Calculated elastic constant C11 and isotopically pure lattice thermal conductivity at 300 K of crystals of space group P3m1

Listed here are 6 crystals of space group P3m1 with their elastic constant C11 and isotopically pure lattice thermal conductivity at 300 K. The values were calculated with PBEsol, using GPAW.

\begin{tabular}{lrr}
\hline
crystal & C11 (GPa) & lattice thermal conductivity at 300 K, single isotopes (W/(m K)) \\
\hline
ZnCdSeS & 84 & 10 \\
AlInAsP & 117 & 31 \\
ZnBeS2 & 143 & 34 \\
Si3Ge & 176 & 66 \\
ZrSiC2 & 273 & 38 \\
TiSi2C3 & 390 & 134 \\
\hline
\end{tabular}

As a rule, though not without exceptions, the crystals whose isotopically pure lattice thermal conductivity at 300 K is higher also have the higher elastic constant C11. Compared with ZrSiC2, Si3Ge has the higher isotopically pure lattice thermal conductivity at 300 K (66 W/(m K) against 38 W/(m K)) and yet the lower elastic constant C11 (176 GPa against 273 GPa). Among the entries, 3 crystals contain silicon. Their mean elastic constant C11 is 280 GPa, while that of the others is 115 GPa. The elastic constant C11 ranges from 84 GPa for ZnCdSeS to 390 GPa for TiSi2C3.